## Minimum direct gap, electron affinity and ionisation energy for a set of films with (11-20) faces that contain selenium

The entries in the table are the minimum direct gap, electron affinity and ionisation energy of 11 films with (11-20) faces that contain selenium, computed with HSEsol in VASP 6.6.1. The geometries entering these calculations come from an earlier relaxation with PBEsol.

```
crystal           crystal structure    film  minimum direct gap (eV)  electron affinity (eV)  ionisation energy (eV)
Hg2TeSe(11-20)                  R3m  11.2 Å                     0.89                    4.65                   5.535
SnPbTeSe(11-20)                 R3m   6.6 Å                     0.90                    4.02                   4.673
CdHgSeS(11-20)                  R3m   8.5 Å                     1.82                    4.42                   6.240
Sn2TeSe(11-20)                 R-3m   4.3 Å                     1.60                    3.56                   5.143
Zn2SeS(11-20)                   R3m   3.9 Å                     3.69                    2.94                   6.632
SnPbSe2(11-20)                 R-3m   4.3 Å                     1.89                    3.35                   5.085
ZnHgSeS(11-20)                 P3m1   8.0 Å                     2.13                    4.13                   6.261
Cd2HgSeS2(11-20)               P3m1   6.3 Å                     2.23                    4.03                   6.261
Cd3TeSe2(11-20)                P3m1   6.6 Å                     2.25                    3.82                   6.074
SnPbSeS(11-20)                  R3m   6.3 Å                     1.00                    3.92                   4.503
Zn2TeSe(11-20)                 P3m1   8.3 Å                     2.83                    3.27                   6.104
```

On the whole, the minimum direct gap is larger where the ionisation energy is higher. ZnHgSeS(11-20) and Zn2TeSe(11-20) go against this trend. ZnHgSeS(11-20) has the higher ionisation energy of the two (6.261 eV against 6.104 eV), yet its minimum direct gap, 2.13 eV, is smaller than that of Zn2TeSe(11-20), 2.83 eV.

Of the crystals listed, Zn2SeS(11-20) has the largest minimum direct gap, 3.69 eV, and Hg2TeSe(11-20) the smallest, 0.89 eV. The 3 crystals that contain zinc have a mean minimum direct gap of 2.88 eV, compared with 1.57 eV for the rest.